The table below lists 9 crystals of 5 elements with their volume per atom, formation energy, band gap and density, all calculated with PBEsol in VASP 6.6.1.

<table>
<tr><th>crystal</th><th>structure</th><th>volume per atom (Å³)</th><th>formation energy (eV/atom)</th><th>band gap (eV)</th><th>density (g/cm³)</th></tr>
<tr><td>Sc4GaInBi2N8</td><td>Cmmm</td><td>12.54</td><td>-0.70</td><td>0.0</td><td>7.4</td></tr>
<tr><td>HfTiSnPbO6</td><td>F-43m</td><td>12.83</td><td>-2.47</td><td>2.0</td><td>8.4</td></tr>
<tr><td>Cs2AsPH4O8</td><td>Pm</td><td>15.01</td><td>-1.70</td><td>4.2</td><td>3.5</td></tr>
<tr><td>AlGa3SbPN2</td><td>Cm</td><td>17.25</td><td>-0.19</td><td>0.0</td><td>5.0</td></tr>
<tr><td>Ta2Nb2SbAs4P3</td><td>Cm</td><td>17.51</td><td>-0.57</td><td>0.0</td><td>8.4</td></tr>
<tr><td>Al5Ga2InAs6N2</td><td>Pm</td><td>19.56</td><td>-0.40</td><td>0.0</td><td>4.6</td></tr>
<tr><td>AlGaIn2Sb2As2</td><td>Cm</td><td>28.49</td><td>-0.15</td><td>0.0</td><td>5.2</td></tr>
<tr><td>Cd2Cu3AgGe2Te8</td><td>C2</td><td>28.80</td><td>-0.12</td><td>0.0</td><td>6.1</td></tr>
<tr><td>ZnCuAgSnTe4</td><td>Aem2</td><td>29.60</td><td>-0.15</td><td>0.0</td><td>6.1</td></tr>
</table>

For the 3 crystals that contain aluminium, the mean density comes to 4.9 g/cm³. The remaining crystals average 6.7 g/cm³. Knowing the density of a crystal here tells us little about its formation energy.